# Calculated mean nearest-neighbour distance and Debye temperature of crystals of space group P4/mmm

We calculate the mean nearest-neighbour distance and Debye temperature of 18 crystals of space group P4/mmm with PBEsol, using VASP 6.6.1, and collect the results in the table below.

| crystal | mean nearest-neighbour distance (Å) | elastic Debye temperature (K) |
|---|---|---|
| Mg4GeSn | 2.8110 | 360 |
| GeSnS2 | 2.7792 | 333 |
| Ti3Zn2W | 2.6970 | 363 |
| Ta2WMo3 | 2.7441 | 373 |
| MgPbSe2 | 2.9220 | 254 |
| CsSnI2Cl | 3.1634 | 140 |
| BaSrZr2O6 | 2.2439 | 551 |
| Zn2AsH | 2.1422 | 290 |
| AuPd2Sn | 2.8287 | 222 |
| TiAlRu2 | 2.6045 | 491 |
| NbPtRu2 | 2.7303 | 477 |
| RuOsSi2 | 2.5335 | 480 |
| Na4SrSe2I2 | 2.9191 | 134 |
| Sn2Pb2TeSe2S | 2.9594 | 213 |
| Sc2GaCo | 2.7361 | 392 |
| TiNbAl2Ru4 | 2.6256 | 488 |
| Ta2VMo3 | 2.7128 | 333 |
| Al2NiRh | 2.5133 | 497 |

A larger mean nearest-neighbour distance largely goes together with a lower Debye temperature, though not for every pair of crystals. The tendency does not hold for NbPtRu2 and Zn2AsH. With a mean nearest-neighbour distance of 2.7303 Å, NbPtRu2 exceeds Zn2AsH (2.1422 Å) in this respect, but its Debye temperature of 477 K is higher than that of Zn2AsH, which is 290 K. The Debye temperature ranges from 134 K for Na4SrSe2I2 to 551 K for BaSrZr2O6. For the 3 crystals that contain selenium, we find a mean Debye temperature of 200 K. The remaining crystals average 386 K.